### The volume per atom and formation energy of crystals of three elements

For 16 crystals of three elements, the volume per atom and formation energy were calculated with SevenNet-l3i5 using SevenNet, and the results are collected in the following table. While the other quantities were calculated, the mean atomic mass is obtained simply from the formula.

\begin{tabular}{lrrrr}
\hline
crystal & structure & volume per atom (Å³) & mean atomic mass (u) & formation energy (eV/atom) \\
\hline
AgSbSe2 & P3m1 & 31.435 & 96.9 & -0.1052 \\
Ca4CI4 & I4/mmm & 29.790 & 75.5 & -1.0212 \\
InAuTe2 & R-3m & 27.463 & 141.7 & -0.1530 \\
In2SbAs & P4mm & 27.422 & 106.6 & 0.0035 \\
ZrTi3O8 & P3m1 & 26.398 & 30.2 & -3.0424 \\
Al2Ga3As5 & Cm & 23.794 & 63.8 & -0.4117 \\
Al3As2P & I-4m2 & 22.473 & 43.6 & -0.5518 \\
InAu3O2 & R-3m & 18.128 & 123.0 & -0.2430 \\
LuVMo2 & P2/m & 17.350 & 104.5 & 0.2689 \\
Ba2SiO4 & I4/mmm & 14.525 & 52.4 & -2.6172 \\
Cd2SnO4 & spinel & 14.506 & 58.2 & -1.2232 \\
Lu2YF9 & P-3m1 & 14.270 & 50.8 & -4.1543 \\
Ge2N2O & Imm2 & 14.200 & 37.9 & -0.5461 \\
CaPdO2 & P4/mmm & 13.286 & 44.6 & -1.5823 \\
YTaO4 & P4/nbm & 12.497 & 55.6 & -3.2300 \\
BaTi3O6 & R32 & 12.146 & 37.7 & -2.7694 \\
\hline
\end{tabular}

The highest formation energy in the table belongs to LuVMo2 (0.2689 eV/atom), while Lu2YF9 has the lowest (-4.1543 eV/atom). A higher mean atomic mass usually goes together with a higher formation energy in this table.

The comparison of YTaO4 with Ge2N2O runs against this pattern. Although YTaO4 has a higher mean atomic mass (55.6 u versus 37.9 u), its formation energy of -3.2300 eV/atom is lower than that of Ge2N2O (-0.5461 eV/atom). Although Ge2N2O and BaTi3O6 are almost equal in mean atomic mass, at 37.9 u and 37.7 u, their formation energy differs markedly: -0.5461 eV/atom against -2.7694 eV/atom. The 3 crystals that contain indium have a mean formation energy of -0.1308 eV/atom, compared with -1.6143 eV/atom for the others.